I calculated the net spin moments per atom of 13 crystals of space group C2/m that contain oxygen with r2SCAN in VASP 6.6.1 and list the results in the table below. All structures were relaxed with PBE+U prior to the calculations reported here. I list the mean atomic mass for reference. It follows from the chemical formula rather than from the calculations.

| crystal | mean atomic mass (u) | net moment per atom (μB) |
|---|---|---|
| TaCo3Ag2O8 | 50.11 | 0.222 |
| Mn4Bi2O11 | 47.86 | 0.000 |
| MgFeMo2O8 | 33.34 | 0.333 |
| Mg2Zn2FeO5 | 31.52 | 0.000 |
| RbV4O10 | 29.95 | 0.067 |
| LiV3Zn2O8 | 29.89 | 0.286 |
| VAgS2O8 | 29.24 | 0.167 |
| RbNa7Fe2O6 | 28.38 | 0.500 |
| Li3Ni4CuO8 | 27.95 | 0.500 |
| Ti9MnO20 | 26.86 | 0.100 |
| Na2V6O13 | 26.65 | 0.286 |
| Li3Ti2VO6 | 21.96 | 0.000 |
| Li2CrO2F | 19.48 | 0.000 |

No consistent trend links the net spin moment per atom to the mean atomic mass among these crystals.